For each of 18 films with (11-20) faces, the table gives the band gap and surface energy as calculated with PBEsol in VASP 6.6.1.

| crystal | crystal structure | film | band gap (eV) | surface energy (J/m²) |
|---|---|---|---|---|
| HfNbCN(11-20) | P3m1 | 7.7 Å | 0.00 | 3.430 |
| ZnAlPS(11-20) | R3m | 5.7 Å | 1.15 | 0.800 |
| AlGaSbAs(11-20) | R3m | 4.2 Å | 1.44 | 0.534 |
| AlCdAsSe(11-20) | R3m | 8.2 Å | 1.67 | 0.506 |
| CaSi2(11-20) | CdI2 type | 9.7 Å | 0.00 | 0.880 |
| TaNbC2(11-20) | P-6m2 | 9.2 Å | 0.00 | 2.467 |
| TiTaAl2Ru4(11-20) | R-3m | 6.4 Å | 0.00 | 2.779 |
| LaYS3(11-20) | P3m1 | 6.7 Å | 1.99 | 0.770 |
| ZnCdTe2(11-20) | P3m1 | 8.8 Å | 1.84 | 0.230 |
| NiAg(11-20) | WC type | 4.0 Å | 0.00 | 1.527 |
| TiNb3CN3(11-20) | R3m | 4.6 Å | 0.00 | 2.892 |
| YB2(11-20) | P6/mmm | 8.2 Å | 0.00 | 2.282 |
| MnPdTe2(11-20) | P-3m1 | 6.2 Å | 0.00 | 0.617 |
| MoSiC2(11-20) | P6_3mc | 6.2 Å | 0.00 | 2.060 |
| CoCu2Ru(11-20) | P3m1 | 3.9 Å | 0.00 | 2.467 |
| AlIn4P5(11-20) | R3m | 6.1 Å | 0.57 | 0.758 |
| ZnBeCdSe3(11-20) | P3m1 | 4.0 Å | 2.52 | 0.261 |
| AuSnBi(11-20) | P3m1 | 8.4 Å | 0.00 | 0.680 |

- Values of surface energy range from 0.230 J/m² for ZnCdTe2(11-20) to 3.430 J/m² for HfNbCN(11-20).
- Where the band gap is larger, the surface energy is mostly lower.
- ZnAlPS(11-20) and MnPdTe2(11-20) run against this: ZnAlPS(11-20) has the larger band gap (1.15 eV against 0.00 eV), yet its surface energy is higher, 0.800 J/m² against 0.617 J/m².
- Crystals that contain niobium (3 in the table) average 2.930 J/m² in surface energy, and the rest 1.143 J/m².